### Crystals of space group R3m: calculated minimum optical phonon frequency, mean nearest-neighbour distance and shear modulus

In the table that follows, each of 16 crystals of space group R3m is listed with its minimum optical phonon frequency, mean nearest-neighbour distance and shear modulus, as calculated in UPET with PET-OMAD-S.

| crystal | min. optical phonon at Γ (cm⁻¹) | mean nearest-neighbour distance (Å) | shear modulus (GPa) |
|---|---|---|---|
| Ga2In5P7 | 32 | 2.468 | 33.2 |
| Al2Ga3Sb3P2 | 33 | 2.484 | 30.0 |
| MgTe | 32 | 2.786 | 10.8 |
| HfVMoC2 | 99 | 2.120 | 103.4 |
| NbVC2 | 134 | 1.971 | 57.3 |
| Ga5Sb4P | 32 | 2.552 | 27.5 |
| ScCdPS | 37 | 2.481 | 9.8 |
| Zr2Nb2VN5 | 104 | 2.172 | 121.7 |
| Ge3Sn2Te2Se3 | 37 | 2.819 | 19.8 |
| Hf3Ta2Nb2N7 | 43 | 2.201 | 140.1 |
| Cd2PCl | 31 | 2.523 | 11.2 |
| Cu4TeSeS2 | 34 | 2.274 | 12.0 |
| Si4Ge5Sn | 33 | 2.415 | 36.3 |
| In3Au2Sn | 27 | 2.830 | 12.2 |
| Al5In2Sb2As5 | 19 | 2.532 | 24.7 |
| MgPb4TeSe4 | 31 | 2.969 | 22.6 |

The minimum optical phonon frequency is highest for NbVC2, at 134 cm⁻¹, and lowest for Al5In2Sb2As5, at 19 cm⁻¹. Broadly speaking, the crystals with a higher minimum optical phonon frequency are those with a smaller mean nearest-neighbour distance, though the link is a tendency rather than a rule.

One exception is Ge3Sn2Te2Se3 compared with Ga2In5P7. Its minimum optical phonon frequency of 37 cm⁻¹ exceeds the 32 cm⁻¹ of Ga2In5P7, while its mean nearest-neighbour distance of 2.819 Å is larger than the 2.468 Å of Ga2In5P7. The 3 crystals that contain vanadium have a mean minimum optical phonon frequency of 112 cm⁻¹, while the others average 32 cm⁻¹.